The table below collects the calculated volume per atom, density and density of states near the Fermi level of 9 crystals of space group Cmcm, obtained with optB88-vdW in CP2K 2026.2.

```
crystal   volume per atom (Å³)  density (g/cm³)  DOS within 0.2 eV of the Fermi level (states/eV per atom)
Al2Ru                     14.2             6.06                                                        0.4
Au2PbSb2                  33.1             8.48                                                        0.5
MgAg2                     18.4             7.23                                                        0.3
HgPdSi2                   18.5             8.15                                                        0.4
YSi                       21.7             4.48                                                        0.5
CaSi                      23.5             2.41                                                        0.4
LiPdSi2                   16.6             4.23                                                        0.4
BaSi                      31.6             4.35                                                        0.3
SrSi                      27.4             3.51                                                        0.3
```

The volume per atom ranges from 14.2 Å³ for Al2Ru to 33.1 Å³ for Au2PbSb2. Across these crystals, the density does not follow the volume per atom in any evident way.

Density equals the mean atomic mass divided by the volume per atom. With mass in u and volume in Å³, multiplying by 1.6605 gives the density in g/cm³. Down the series CaSi 23.5 Å³, SrSi 27.4 Å³, BaSi 31.6 Å³, the volume per atom rises at each step.